## Maximum atomic spin moment and degree of spin polarisation near the Fermi level of crystals that contain cobalt

The following table gives the maximum atomic spin moment and degree of spin polarisation near the Fermi level for 9 crystals that contain cobalt. Every entry is the result of an RPBE calculation performed with SIESTA. The crystal structures used here had previously been relaxed with PBEsol.

```
crystal    structure  max. spin moment of an atom (μB)  degree of spin polarisation (%)
Fe5Co4Ni        Cmmm                             2.778                               69
Fe2Co3Ni3       P4mm                             2.686                               58
FeCo            Cmmm                             2.628                               63
Co4Rh           I4/m                             1.731                               67
Co2RhIr         R-3m                             1.657                               17
CoCu5           P2/m                             1.417                               43
LaCoAgGe2      I-4m2                             1.247                               45
Co3PdB2         Fmm2                             1.047                               58
Co6WMo         P-6m2                             0.309                                6
```

The degree of spin polarisation near the Fermi level ranges from 6 % for Co6WMo to 69 % for Fe5Co4Ni. I find that degree of spin polarisation near the Fermi level and maximum atomic spin moment tend to rise together: where the degree of spin polarisation near the Fermi level is higher, the maximum atomic spin moment is usually larger as well.

A counterexample: Co3PdB2 (degree of spin polarisation near the Fermi level 58 %, maximum atomic spin moment 1.047 μB) and Co2RhIr (degree of spin polarisation near the Fermi level 17 %, maximum atomic spin moment 1.657 μB). The degree of spin polarisation near the Fermi level of Co3PdB2 is higher, yet its maximum atomic spin moment is smaller. The 3 crystals that contain iron have a mean degree of spin polarisation near the Fermi level of 63 %, the others one of 39 %.